### Effective electron mass and band gap, calculated for crystals that contain caesium

Calculated values of effective electron mass and band gap are given for 6 crystals that contain caesium. The calculations used WC in PySCF. Structures come from an earlier relaxation with PBEsol. Mean atomic masses are taken from the formulae, not from the calculations.

```json
[
  {"crystal": "Cs2PtCl6", "structure": "Fm-3m", "electron mass (mₑ)": 0.9, "band gap (eV)": 1.977, "mean atomic mass (u)": 75},
  {"crystal": "CsRbPdCl6", "structure": "F-43m", "electron mass (mₑ)": 0.8, "band gap (eV)": 1.353, "mean atomic mass (u)": 60},
  {"crystal": "CsKSe", "structure": "half-Heusler", "electron mass (mₑ)": 0.4, "band gap (eV)": 1.962, "mean atomic mass (u)": 84},
  {"crystal": "CsSr2AsCl2", "structure": "P-6m2", "electron mass (mₑ)": 0.2, "band gap (eV)": 0.480, "mean atomic mass (u)": 76},
  {"crystal": "Cs2InAgBrCl5", "structure": "I4mm", "electron mass (mₑ)": 0.2, "band gap (eV)": 0.537, "mean atomic mass (u)": 75},
  {"crystal": "CsAu", "structure": "CsCl type", "electron mass (mₑ)": 0.2, "band gap (eV)": 0.625, "mean atomic mass (u)": 165}
]
```

A similar band gap does not mean a similar effective electron mass. For Cs2PtCl6 and CsKSe the band gap is 1.977 eV and 1.962 eV, but the effective electron mass is 0.9 mₑ and 0.4 mₑ. On the whole, the effective electron mass rises with the band gap. Compare CsKSe with CsRbPdCl6: the band gap is 1.962 eV against 1.353 eV, so larger for CsKSe, while the effective electron mass of CsKSe is smaller, 0.4 mₑ against 0.8 mₑ.